# Computed change in volume per atom and gap between filled and empty levels across point defects in crystals that contain rubidium

This table collects 10 point defects in crystals that contain rubidium. Their change in volume per atom and gap between filled and empty levels were calculated with the unnamed plane-wave code at the PBE level.

```
crystal      crystal structure                                                                defect  change in volume (%)  gap between filled and empty levels (eV)
RbZn4As3                P4/mmm                                                              6.25% Ga                  0.93                                      0.00
RbLuSO                     R3m                                            Cl-doped, cell of 28 atoms                  1.26                                      0.00
RbScO2                P6_3/mmc  Pb-doped, −4.5% biaxial strain in the (0001) plane, cell of 32 atoms                  1.00                                      0.00
RbCa2AsSe                I-4m2                                            Cl-doped, cell of 25 atoms                  0.06                                      0.00
Cs2Rb2BrCl3               Pmm2                     8.33% Te, +0.8% biaxial strain in the (100) plane                  1.41                                      0.14
Rb5CuSe3                 P-62m                                            Sb-doped, cell of 27 atoms                  2.63                                      0.16
Rb2NiTe2                  Immm                                             P-doped, cell of 35 atoms                 -1.04                                      0.27
Cs2RbF3                   Fmmm   Se-doped, −1.2% biaxial strain in the (110) plane, cell of 30 atoms                  3.39                                      0.45
RbNaH2O2                    Pm      P-doped, +1% biaxial strain in the (001) plane, cell of 36 atoms                  4.52                                      0.47
Rb2MnS2                   Ibam                                            Bi-doped, cell of 30 atoms                  4.02                                      0.47
```

On the whole, gap between filled and empty levels and change in volume per atom rise together here: a larger gap between filled and empty levels usually comes with a larger change in volume per atom. An example that goes the other way: the gap between filled and empty levels of P-doped Rb2NiTe2 (0.27 eV) is larger than that of Cl-doped RbLuSO (0.00 eV), and still P-doped Rb2NiTe2 has a smaller change in volume per atom, -1.04 % compared with 1.26 %.